This table collects volume per atom and band gap for 8 crystals that contain calcium, all obtained from WC calculations in Quantum ESPRESSO.

| crystal | structure | volume per atom (Å³) | band gap (eV) |
|---|---|---|---|
| CaPt2 | cubic Laves | 18.42 | 0.0 |
| Ca3SiO | Pm-3m | 20.23 | 0.0 |
| CaAl2 | cubic Laves | 20.88 | 0.0 |
| CaBe2Sb2 | P-3m1 | 21.60 | 0.2 |
| Ca3SnO | Pm-3m | 21.79 | 0.0 |
| Ca3PbO | Pm-3m | 22.11 | 0.0 |
| CaMg2Sb2 | P-3m1 | 27.76 | 0.7 |
| CaTe | rock salt | 31.20 | 1.4 |

The band gap and the volume per atom tend to rise together. Where the band gap is larger, the volume per atom is mostly larger. One exception is CaBe2Sb2 against Ca3PbO: CaBe2Sb2 has the larger band gap (0.2 eV against 0.0 eV), yet its volume per atom is smaller (21.60 Å³ against 22.11 Å³). The extremes of volume per atom are 31.20 Å³ for CaTe and 18.42 Å³ for CaPt2.